### Calculated mean nearest-neighbour distance and work function of films that contain nickel

This table holds calculated mean nearest-neighbour distance and work function for 13 films that contain nickel. I ran the calculations in CP2K at the PBE level.

```
crystal        crystal structure                    film  mean nearest-neighbour distance (Å)  work function (eV)
LuNiP(110)          half-Heusler                   6.1 Å                               2.4567               3.522
Ni2SiGe(010)              Pmc2_1                  11.3 Å                               2.3091               4.365
Ni3SiGe2(001)                  –  9 Å, Si at the surface                               2.3317               4.438
Hf2NiRu(110)             Heusler                  11.4 Å                               2.7026               4.114
LaNiSi2(001)                Cmcm                   4.1 Å                               2.5072               3.627
Ni3Sn4(001)                 C2/m                  10.2 Å                               2.5965               4.173
NiRhRu2(100)                   –  8 Å, Rh at the surface                               2.5736               5.331
NiIrGe(001)               P4/nmm                  12.2 Å                               2.4791               4.854
NiPtRu2(110)                P4mm                   3.8 Å                               2.4823               5.128
NiCu(101)                      –  8 Å, Cu at the surface                               2.4405               5.106
ZrNi(001)                   Cmcm                   6.0 Å                               2.5846               3.932
AlNiPdBi(100)             Pmn2_1                   6.3 Å                               2.5198               4.376
Al2Ni(11-20)               P-3m1                   5.6 Å                               2.3914               4.231
```

Of the crystals listed, Hf2NiRu(110) has the largest mean nearest-neighbour distance (2.7026 Å) and Ni2SiGe(010) the smallest mean nearest-neighbour distance (2.3091 Å). Sorting the crystals by mean nearest-neighbour distance does not bring their work function into any recognisable order. The crystals LaNiSi2(001) and AlNiPdBi(100) have nearly the same mean nearest-neighbour distance (2.5072 Å and 2.5198 Å), but their work function differs clearly: 3.627 eV against 4.376 eV.